Calculated Fermi velocity and c-axis product of resistivity and mean free path of crystals that contain silver

This entry gives the calculated Fermi velocity and c-axis product of resistivity and mean free path for 6 crystals that contain silver, obtained with PBE in VASP 6.6.1.

| crystal | structure | mean Fermi velocity (×10⁵ m/s) | c-axis product of resistivity and mean free path (×10⁻¹⁶ Ω m²) |
|---|---|---|---|
| TiCoNiAg | P4mm | 2.58 | 34.134 |
| Ag2AuSn | P3m1 | 10.76 | 12.740 |
| ZrAg | P4/nmm | 4.82 | 16.073 |
| YAg2 | I4/mmm | 5.56 | 17.637 |
| InAg2Au | P3m1 | 11.06 | 12.868 |
| CuAgIrRu | P3m1 | 4.49 | 14.505 |

As a rule, the Fermi velocity is lower where the c-axis product of resistivity and mean free path is larger, with some exceptions. YAg2 runs against this trend. Its c-axis product of resistivity and mean free path is larger than that of CuAgIrRu (17.637 ×10⁻¹⁶ Ω m² against 14.505 ×10⁻¹⁶ Ω m²), yet its Fermi velocity is higher (5.56 ×10⁵ m/s against 4.49 ×10⁵ m/s).